We calculate the elastic constant C11, Young's modulus, elastic constant C33 and mean nearest-neighbour distance of 10 crystals that contain iron with PET-OMat-S, using UPET, and collect the results in the table below.

```
crystal        structure  C11 (GPa)  Young's modulus (GPa)  C33 (GPa)  mean nearest-neighbour distance (Å)
Mn2Fe              P-3m1      274.7                 174.68     311.47                               2.5025
CaFeCoSb2          I-4m2      112.9                  74.77     106.21                               2.6648
MnFeNi2             P4mm      268.1                 193.61     177.92                               2.4843
Cr3In2Fe3          P-6m2      178.2                 151.31     219.37                               2.4693
AlFe3O6               R3      346.1                 245.14     301.29                               1.9489
MnFePb4Te2Se4       P3m1       64.0                  50.81      74.09                               2.9290
ScAlFe2O6             R3      330.0                 234.20     285.06                               1.9613
CeDyFe2Si2          P4mm      188.6                 118.10     114.57                               2.5115
TaFe6Si6          P6/mmm      279.0                 229.88     345.56                               2.3953
Al2FeBiO6             R3      324.1                 221.30     272.15                               1.9585
```

- The Young's modulus mostly increases along with the elastic constant C11: a higher elastic constant C11 usually comes with a higher Young's modulus.
- Compared with MnFeNi2, Mn2Fe has a higher elastic constant C11 (274.7 GPa against 268.1 GPa) but a lower Young's modulus (174.68 GPa against 193.61 GPa), contrary to the trend.
- AlFe3O6 has the highest elastic constant C11 in the table (346.1 GPa), and MnFePb4Te2Se4 has the lowest elastic constant C11 (64.0 GPa).
- The 3 crystals that contain aluminium have a mean elastic constant C11 of 333.4 GPa, and the others one of 195.1 GPa.